### Table of substitution energy, change in volume per atom and density of states near the Fermi level for phosphorus-doped crystals

This entry gives substitution energy, change in volume per atom and density of states near the Fermi level for 8 phosphorus-doped crystals. The values come from r2SCAN calculations in the unnamed plane-wave code.

```
crystal    crystal structure                                                               defect  substitution energy (eV)  change in volume (%)  DOS within 0.4 eV of the Fermi level (states/eV per atom)
Zr4HfC2N3                 Cm                                            P-doped, cell of 30 atoms                       1.4                  2.87                                                        0.2
NbMo3C2N2               P3m1  P-doped, +1.2% biaxial strain in the (0001) plane, cell of 32 atoms                       1.7                  1.41                                                        0.3
InSb                    Cmcm                                            P-doped, cell of 24 atoms                       0.3                 -1.65                                                        0.4
HfTi4N5                 R-3m                                            P-doped, cell of 40 atoms                       3.8                  3.03                                                        0.4
W2MoN3                   R32                                            P-doped, cell of 24 atoms                       0.9                  3.99                                                        0.5
WN                  wurtzite                                            P-doped, cell of 36 atoms                      -0.2                  2.30                                                        0.5
PdTe               NiAs type                                            P-doped, cell of 32 atoms                       0.6                 -1.49                                                        0.5
Ni2B                  I4/mcm                                            P-doped, cell of 24 atoms                      -0.1                  3.24                                                        0.6
```

Substitution energy ranges from -0.2 eV for P-doped WN to 3.8 eV for P-doped HfTi4N5. Substitution energy and density of states near the Fermi level tend to move in opposite directions. Where the substitution energy is higher, the density of states near the Fermi level is mostly lower.

Compare P-doped HfTi4N5 with P-doped Zr4HfC2N3. P-doped HfTi4N5 has the higher substitution energy (3.8 eV against 1.4 eV), but its density of states near the Fermi level is higher (0.4 states/eV per atom against 0.2 states/eV per atom). A further case runs against the trend. P-doped W2MoN3 has a higher substitution energy than P-doped InSb (0.9 eV and 0.3 eV). Even so, the density of states near the Fermi level of P-doped W2MoN3 is higher than that of P-doped InSb (0.5 states/eV per atom and 0.4 states/eV per atom). The 5 crystals that contain nitrogen have a mean substitution energy of 1.5 eV. The others have a mean substitution energy of 0.3 eV. The energies listed assume neutral defects and the pure elements as the source and sink of atoms.